**Calculated mean nearest-neighbour distance and band gap of crystals that contain rubidium**

In the following table, 16 crystals that contain rubidium are compared by their mean nearest-neighbour distance and band gap, each value calculated with r2SCAN in VASP 6.6.1.

| crystal | mean nearest-neighbour distance (Å) | band gap (eV) |
|---|---|---|
| RbScTiO4 (I4mm) | 2.1191 | 2.4 |
| CsRb2KZr2F12 (P3m1) | 2.2135 | 7.5 |
| RbLaTa2O7 (P4/mmm) | 2.1122 | 2.8 |
| Rb4SiO4 (P-1) | 2.1371 | 3.2 |
| RbIn3Se2 (P6/mmm) | 3.1710 | 0.0 |
| Rb2Sn2O3 (R-3m) | 2.3436 | 1.4 |
| CsRbO2 (Pmmn) | 2.2008 | 2.2 |
| Cs5Rb6NaO12 (Pmm2) | 2.1668 | 1.7 |
| RbZnBi (P4/nmm) | 3.1376 | 0.0 |
| RbCoF3 (P4/mmm) | 2.2133 | 0.0 |
| RbZn2BBr2O3 (R32) | 1.9577 | 4.3 |
| Rb2KTaO8 (I-42m) | 1.8643 | 3.8 |
| CsRbPdBr6 (F-43m) | 2.7762 | 0.8 |
| CsRbCu2S4 (Amm2) | 2.5102 | 1.0 |
| Rb2Au2I3Cl3 (P1) | 2.6324 | 0.4 |
| RbCa4AsO3 (P-6m2) | 2.3866 | 1.7 |

RbIn3Se2 has the largest mean nearest-neighbour distance in the table, 3.1710 Å, and Rb2KTaO8 the smallest mean nearest-neighbour distance, 1.8643 Å. On the whole, a larger band gap goes with a smaller mean nearest-neighbour distance in this table. Compared with RbScTiO4, CsRb2KZr2F12 has the larger band gap (7.5 eV against 2.4 eV). Even so, its mean nearest-neighbour distance is larger: 2.2135 Å against 2.1191 Å.

Whether all of these crystals can actually be made is not shown by calculations of this kind, and some of them exist only on paper.